# Phosphorus-doped crystals, with calculated distance to the site's neighbours, change in volume per atom and substitution energy

The following 11 phosphorus-doped crystals were calculated with PBE in the unnamed code, and the table reports their distance to the site's neighbours, change in volume per atom and substitution energy.

```
crystal      crystal structure                                                            defect  mean distance to neighbours (Å)  change in volume (%)  substitution energy (eV)
Si7Ge                       Pm                                         P-doped, cell of 32 atoms                             2.37                  −0.3                       0.3
ZnCd3SeS3                 Pmm2                                         P-doped, cell of 32 atoms                             2.47                   0.0                       2.2
SnGeSiC                    R3m                                         P-doped, cell of 28 atoms                             2.26                   3.9                      −1.0
Cd5Hg2Te6Se               Imm2                                         P-doped, cell of 28 atoms                             2.53                  −2.6                       1.4
Al2O3                     R-3c                                         P-doped, cell of 40 atoms                             2.21                   5.0                       9.8
Mo3B2                   P4/mbm                                         P-doped, cell of 30 atoms                             2.13                   1.9                       0.8
Si5Sn                     P3m1                                         P-doped, cell of 24 atoms                             2.48                  −0.5                       0.4
TaSiC2                    P3m1                                         P-doped, cell of 48 atoms                             2.20                   2.1                       0.4
Zn2Cd2Te3Se                R3m                                         P-doped, cell of 32 atoms                             2.52                  −1.1                       1.7
HfTa3C4                   R-3m  P-doped, +3% biaxial strain in the (111) plane, cell of 32 atoms                             2.45                   1.6                       1.1
Al2S3                     P6_1                                         P-doped, cell of 30 atoms                             2.41                   0.8                       2.5
```

- The changes in volume per atom and distances to the site's neighbours broadly run against each other: where the change in volume per atom is larger, the distance to the site's neighbours is mostly smaller.
- A case that does not fit is the comparison of P-doped SnGeSiC (change in volume per atom 3.9 %, distance to the site's neighbours 2.26 Å) with P-doped Mo3B2 (change in volume per atom 1.9 %, distance to the site's neighbours 2.13 Å), where the larger change in volume per atom is accompanied by a larger distance to the site's neighbours.
- Of all entries, P-doped Al2O3 shows the largest change in volume per atom (5.0 %). At the other end stands P-doped Cd5Hg2Te6Se, with −2.6 %.

Each defect is neutral, and its energy is stated for atoms exchanged with the pure elements.